**Density of states near the Fermi level and substitution energy for a set of point defects in crystals that contain silicon**

This table contains density of states near the Fermi level and substitution energy of 9 point defects in crystals that contain silicon. The values come from PBEsol calculations run in GPAW.

```
crystal     crystal structure                      defect  DOS within 0.4 eV of the Fermi level (states/eV per atom)  substitution energy (eV)
Si4GeC3                 P-43m  Ga-doped, cell of 32 atoms                                                        0.2                       0.9
Si2GeSnC2                P3m1  Al-doped, cell of 36 atoms                                                        0.1                       0.1
HfNi2Si2               I4/mmm  Au-doped, cell of 25 atoms                                                        0.5                       1.6
SiSn                     P3m1  Pb-doped, cell of 24 atoms                                                        0.2                       0.5
CoCuSi4                  R-3m  Ni-doped, cell of 24 atoms                                                        0.3                       0.5
Ti3TaSi4                 Pmmm  Sn-doped, cell of 32 atoms                                                        0.6                       1.6
ZrCuSiAs               P4/nmm  Ge-doped, cell of 32 atoms                                                        0.2                       0.4
HfTi2TaSi8                 Pm  Pb-doped, cell of 24 atoms                                                        0.4                       5.7
Si4Ge3C                   R3m  Co-doped, cell of 32 atoms                                                        0.2                       0.9
```

A higher density of states near the Fermi level mostly goes with a higher substitution energy in this table. Compared with Ga-doped Si4GeC3, Ni-doped CoCuSi4 has a higher density of states near the Fermi level (0.3 states/eV per atom against 0.2 states/eV per atom) but a lower substitution energy (0.5 eV against 0.9 eV), contrary to the tendency. The density of states near the Fermi level ranges from 0.1 states/eV per atom for Al-doped Si2GeSnC2 to 0.6 states/eV per atom for Sn-doped Ti3TaSi4. The 3 crystals that contain germanium have a mean density of states near the Fermi level of 0.2 states/eV per atom. For the others the mean is 0.4 states/eV per atom.